**Crystals that contain zirconium: shear modulus, longitudinal speed of sound and transverse speed of sound**

17 crystals that contain zirconium listed. Their shear modulus, longitudinal speed of sound and transverse speed of sound were calculated with EAM, run in LAMMPS. Not computed: mean atomic mass. It is fixed by the formula.

\begin{tabular}{lrrrrr}
\hline
crystal & structure & mean atomic mass (u) & shear modulus (GPa) & longitudinal speed of sound (km/s) & transverse speed of sound (km/s) \\
\hline
ZrAu7Pt & Imm2 & 185 & 20 & 3.2 & 1.075 \\
ZrPt8 & I4/mmm & 184 & 30 & 3.6 & 1.259 \\
ZrTa & R-3m & 136 & 25 & 3.6 & 1.508 \\
ZrAg5 & P4/mmm & 105 & 26 & 3.7 & 1.636 \\
Zr2CuPt & P4/mmm & 110 & 38 & 4.2 & 1.934 \\
ZrAg & R-3m & 100 & 28 & 4.2 & 1.856 \\
ZrTa & Cmmm & 136 & 52 & 4.4 & 2.164 \\
ZrW & Cmmm & 138 & 54 & 4.4 & 2.092 \\
ZrCu2Pd & P4/mmm & 81 & 34 & 4.5 & 1.952 \\
ZrCu & CsCl type & 77 & 41 & 4.5 & 2.263 \\
Zr2TiAl & P4/mmm & 64 & 22 & 4.8 & 2.081 \\
ZrTaMo & Cmmm & 123 & 66 & 4.9 & 2.431 \\
ZrAlAg & Imma & 75 & 35 & 5.0 & 2.278 \\
Zr3Al3NiCu2 & P-62m & 60 & 31 & 5.2 & 2.272 \\
ZrCo2 & cubic Laves & 70 & 64 & 5.5 & 2.771 \\
Zr2FePd3 & R-3m & 93 & 60 & 5.5 & 2.544 \\
ZrFe2 & cubic Laves & 68 & 102 & 6.5 & 3.521 \\
\hline
\end{tabular}

For shear modulus, ZrFe2 is at the top with 102 GPa and ZrAu7Pt at the bottom with 20 GPa. Where the transverse speed of sound is higher, the shear modulus is mostly higher as well. Zr2TiAl is an exception with respect to ZrPt8. Its transverse speed of sound is higher (2.081 km/s against 1.259 km/s), but its shear modulus is lower (22 GPa against 30 GPa).